**Ionisation energy and minimum direct gap of films that contain oxygen**

Using PBE+D3(BJ) as implemented in CP2K, we obtain the ionisation energy and minimum direct gap of 7 films that contain oxygen, shown in the table. Before these calculations, the crystal structures are relaxed with LDA.

```
crystal           crystal structure                    film  ionisation energy (eV)  minimum direct gap (eV)
Al2O3(0001)                       –  9 Å, Al at the surface                   6.354                      5.0
Al3InO6(0001)                     –  9 Å, In at the surface                   4.322                      2.0
Al3GaO6(0001)                     –  9 Å, Ga at the surface                   6.225                      4.0
LuAl3O6(0001)                     –  9 Å, Lu at the surface                   1.795                      1.2
MgZn2O3(100)                   C2/m                   8.9 Å                   4.622                      0.5
SiGeN2O(010)                     Cc                   8.4 Å                   6.625                      2.4
La2AlGaO6(11-20)                R-3                   5.4 Å                   5.860                      3.6
```

In most cases, the crystal with the higher ionisation energy also has the larger minimum direct gap. Compared with Al3GaO6(0001), SiGeN2O(010) has a higher ionisation energy (6.625 eV against 6.225 eV) but a smaller minimum direct gap (2.4 eV against 4.0 eV), contrary to the trend. The largest minimum direct gap belongs to Al2O3(0001), with 5.0 eV. At the other end, the minimum direct gap of MgZn2O3(100) is smallest, with 0.5 eV.